Here we report the mean nearest-neighbour distance, density and formation energy for 9 crystals of space group I-4 that contain phosphorus, all calculated with SevenNet-l3i5 using SevenNet.

| crystal | mean nearest-neighbour distance (Å) | density (g/cm³) | formation energy (eV/atom) |
|---|---|---|---|
| ScPO4 | 1.61 | 1.75 | −2.83 |
| AlPO4 | 1.57 | 2.08 | −2.67 |
| GaPO4 | 1.60 | 2.92 | −2.13 |
| MgZnSiGeP4 | 2.32 | 3.11 | −0.32 |
| Zn2SiGeP4 | 2.30 | 3.69 | −0.28 |
| Al2Ga5InP8 | 2.39 | 3.70 | −0.45 |
| Cd2SiSnP4 | 2.38 | 4.29 | −0.18 |
| Ga4SbAsP2 | 2.44 | 4.75 | −0.32 |
| MgCdPb2P4 | 2.62 | 5.00 | 0.00 |

A larger mean nearest-neighbour distance generally goes with a higher density in this table. Compare ScPO4 with AlPO4: ScPO4 has a larger mean nearest-neighbour distance (1.61 Å against 1.57 Å), and still its density is lower (1.75 g/cm³ against 2.08 g/cm³). At 2.62 Å, the mean nearest-neighbour distance of MgCdPb2P4 is the largest in the table. AlPO4 sits at the other end with 1.57 Å.